I ran SevenNet-0 calculations in SevenNet for 16 crystals of four elements, and the table below gives the density, formation energy and volume per atom that came out of them. I included the mean atomic mass, though it comes from the formula alone and not from the calculations.

| crystal | structure | density (g/cm³) | formation energy (eV/atom) | volume per atom (Å³) | mean atomic mass (u) |
|---|---|---|---|---|---|
| ZrHf2TiS8 | I-42m | 5.2 | −1.3213 | 20.12 | 63 |
| ZrHfSiO6 | P3m1 | 7.2 | −2.7943 | 10.12 | 44 |
| Sr4Zr3HfO12 | P4/m | 5.8 | −3.3042 | 14.27 | 50 |
| AlInB2N4 | P3m1 | 4.9 | −0.4197 | 9.37 | 27 |
| Al2GaInN4 | P-42m | 5.0 | −0.7776 | 12.20 | 37 |
| CaTa4Sn3O14 | R-3m | 7.3 | −2.4626 | 13.86 | 61 |
| Cu6AsPO8 | P23 | 5.7 | −0.8758 | 11.26 | 38 |
| La2LuAl3O9 | Cmmm | 7.0 | −3.2791 | 10.69 | 45 |
| Si2SnCO8 | C2 | 3.4 | −1.9486 | 12.81 | 26 |
| Li8SeS3O16 | P1 | 2.3 | −1.8207 | 12.67 | 17 |
| Hf3Fe3GePb2 | P-6 | 12.2 | −0.0751 | 18.02 | 132 |
| Ba2NbBiO6 | Pmm2 | 6.1 | −2.3997 | 18.32 | 67 |
| SrZr2PbO6 | P4/mmm | 6.4 | −2.8161 | 14.82 | 57 |
| MgZr2PbO6 | R3m | 5.6 | −2.5917 | 15.08 | 51 |
| ZrHfTi2Se8 | C222 | 5.4 | −1.0745 | 25.39 | 83 |
| La3YSc4O12 | Pm | 5.5 | −3.5739 | 13.34 | 44 |

The mean atomic mass follows the volume per atom fairly well, in the sense that crystals whose volume per atom is larger mostly have a higher mean atomic mass too. An example that does not follow the pattern is Si2SnCO8, whose volume per atom of 12.81 Å³ exceeds the 10.12 Å³ of ZrHfSiO6, while the mean atomic mass of Si2SnCO8 (26 u) is lower than that of ZrHfSiO6 (44 u). The largest volume per atom belongs to ZrHfTi2Se8 and the smallest volume per atom belongs to AlInB2N4, with values of 25.39 Å³ and 9.37 Å³. If you separate out the 3 crystals that contain aluminium, their mean volume per atom is 10.75 Å³, against 15.39 Å³ for the remaining ones.